Calculated band gap, electron affinity and ionisation energy are given below for 6 films that contain indium. All values were obtained with revPBE+D3(BJ) using SIESTA 5.4.2. These calculations start from structures that had already been relaxed with PBE.

```
crystal,crystal structure,film,band gap (eV),electron affinity (eV),ionisation energy (eV)
Ga2In3Sb4As(11-20),R3m,9.0 Å,0.90,3.56,4.5
In2SbP(11-20),P3m1,8.9 Å,1.13,3.61,4.7
InCuSeS(010),Cc,4.0 Å,1.55,3.65,5.2
Al2In3Sb3As2(11-20),R3m,6.7 Å,0.44,4.26,4.7
InN(10-10),wurtzite,12.4 Å,0.35,4.57,4.9
InHO2(110),Pmn2_1,13.6 Å,1.38,4.91,6.3
```

Crystals with a larger electron affinity generally have a higher ionisation energy as well, though not without exception. Compare Al2In3Sb3As2(11-20) and InCuSeS(010): the electron affinity is larger for Al2In3Sb3As2(11-20) (4.26 eV as opposed to 3.65 eV), yet the ionisation energy of Al2In3Sb3As2(11-20) is lower, at 4.7 eV against 5.2 eV. The ionisation energy ranges from 4.5 eV for Ga2In3Sb4As(11-20) to 6.3 eV for InHO2(110).